**Table: defect formation energy and gap between filled and empty levels of aluminium vacancies in crystals that contain nitrogen**

I've put the defect formation energy and gap between filled and empty levels of 8 aluminium vacancies in crystals that contain nitrogen into the table below. The figures come from PBE calculations run in GPAW 26.7.0.

| crystal | crystal structure | defect | defect formation energy (eV) | gap between filled and empty levels (eV) |
|---|---|---|---|---|
| Al2InN3 | Cm | Al vacancy (site 2 of 4), cell of 35 atoms | 8.93 | 0.00 |
| Al4PN3 | Pm | Al vacancy (site 4 of 4), +1.5% biaxial strain in the (001) plane, cell of 31 atoms | 6.22 | 0.00 |
| Al5InN6 | Cm | Al vacancy (site 5 of 5), cell of 35 atoms | 8.82 | 0.00 |
| Al6C3N2 | R-3m | Al vacancy (next to 1 C and 3 N), cell of 32 atoms | 5.37 | 0.00 |
| AlN | zinc blende | Al vacancy, cell of 53 atoms | 8.92 | 0.04 |
| ScAlN2 | P-4m2 | Al vacancy, cell of 31 atoms | 8.42 | 0.17 |
| InAlN2 | I-42d | Al vacancy, cell of 31 atoms | 9.06 | 0.18 |
| AlBN2 | Cm | Al vacancy (5-fold site), −0.5% biaxial strain in the (001) plane, cell of 31 atoms | 5.28 | 0.26 |

There is no obvious link between the gap between filled and empty levels and the defect formation energy here.

Each defect is neutral, and its energy is taken relative to the pure elements for the atoms exchanged.